Listed below are the volume per atom and Poisson's ratio of 9 crystals that contain scandium. All values were obtained from calculations with r2SCAN+rVV10 in the unnamed code.

| crystal | volume per atom (Å³) | Poisson's ratio |
|---|---|---|
| ScAlO3 (R3c) | 9.7 | 0.2635 |
| Sc3AlN4 (Pmmm) | 10.6 | 0.1982 |
| ScTaO4 (Pnc2) | 11.6 | 0.3161 |
| ScInO3 (R-3) | 12.1 | 0.3170 |
| ScInGe2S5 (P3m1) | 22.0 | 0.3147 |
| LuSc3Au4Sn4 (P-43m) | 22.6 | 0.2841 |
| Mg3Sc (Cu3Au type) | 22.8 | 0.3540 |
| Lu3ScAu4Sn4 (P-43m) | 23.3 | 0.2847 |
| Sc4GeTe7 (P-3m1) | 29.5 | 0.2365 |

The highest Poisson's ratio in the table is found for Mg3Sc (0.3540), the lowest for Sc3AlN4 (0.1982). In this set of crystals, the volume per atom shows no clear dependence on the Poisson's ratio. A similar Poisson's ratio does not imply a similar volume per atom: ScTaO4 and ScInGe2S5, at 0.3161 and 0.3147, have a volume per atom of 11.6 Å³ and 22.0 Å³ respectively.